# Calculated transverse speed of sound, formation energy and bulk modulus for crystals that contain gold

Listed below are the transverse speed of sound, formation energy and bulk modulus of 13 crystals that contain gold. All values were calculated with PBEsol using Quantum ESPRESSO 7.5.

| crystal | transverse speed of sound (km/s) | formation energy (eV/atom) | bulk modulus (GPa) |
|---|---|---|---|
| MgAu (CsCl type) | 1.8 | -0.5954 | 93 |
| ZnAlAu (half-Heusler) | 1.4 | -0.2780 | 109 |
| CuAu7 (Fm-3m) | 1.2 | 0.0016 | 174 |
| YInAu2 (Heusler) | 1.5 | -0.7388 | 107 |
| Au3Rh (Cu3Au type) | 1.4 | 0.1557 | 199 |
| Rb2KAuO (P4/mmm) | 1.6 | -0.6450 | 20 |
| AuIrSe2 (R-3m) | 1.7 | -0.1542 | 108 |
| ZnAu3 (Cu3Au type) | 1.2 | -0.1313 | 161 |
| NbAu3Te3Se (R3m) | 1.5 | -0.2119 | 32 |
| AuPt (P4/mmm) | 1.4 | 0.0274 | 230 |
| Zn3Au (Cu3Au type) | 1.5 | -0.1278 | 122 |
| RbK2AuO (P4/mmm) | 1.7 | -0.6653 | 21 |
| AlAu3 (Cu3Au type) | 1.3 | -0.2133 | 162 |

Crystals with a higher formation energy tend to have a higher bulk modulus as well. An exception is Rb2KAuO: its formation energy is higher than that of YInAu2 (-0.6450 eV/atom against -0.7388 eV/atom), yet its bulk modulus is lower (20 GPa against 107 GPa). AuIrSe2 is also an exception. Although a higher formation energy is recorded for AuIrSe2 than for AlAu3 (-0.1542 eV/atom vs. -0.2133 eV/atom), a lower bulk modulus is obtained for it (108 GPa vs. 162 GPa). For NbAu3Te3Se and AlAu3, the formation energy is almost the same (-0.2119 eV/atom, -0.2133 eV/atom), whereas the bulk modulus is clearly different (32 GPa, 162 GPa).